The rows hold 9 crystals of three elements. Their band gap and volume per atom are calculated values, obtained with PBEsol in VASP. The mean atomic masses need no calculation. The formulas fix them.

| crystal | structure | mean atomic mass (u) | band gap (eV) | volume per atom (Å³) |
|---|---|---|---|---|
| Y2GaN3 | R3 | 48 | 1.578 | 15.19 |
| LiLuF4 | I4_1/a | 43 | 7.159 | 11.48 |
| LiGaS2 | Amm2 | 35 | 1.849 | 18.65 |
| Mg4Se3S | P-43m | 46 | 2.611 | 25.20 |
| CoNiSi2 | Pmn2_1 | 43 | 0.000 | 11.59 |
| LaGa2Pt3 | P6/mmm | 144 | 0.000 | 17.95 |
| Na2HCl | P4/mmm | 21 | 3.225 | 19.32 |
| Zr4C3N | Pm-3m | 52 | 0.000 | 12.51 |
| Ga5InSb6 | Cm | 99 | 0.000 | 29.53 |

Sort the rows by mean atomic mass, and the band gap mostly falls. Exceptions exist. Take Y2GaN3: its mean atomic mass, 48 u, is higher than that of CoNiSi2, 43 u. Yet its band gap, 1.578 eV, is larger than that of CoNiSi2, 0.000 eV. Band gaps from PBEsol are usually smaller than measured ones.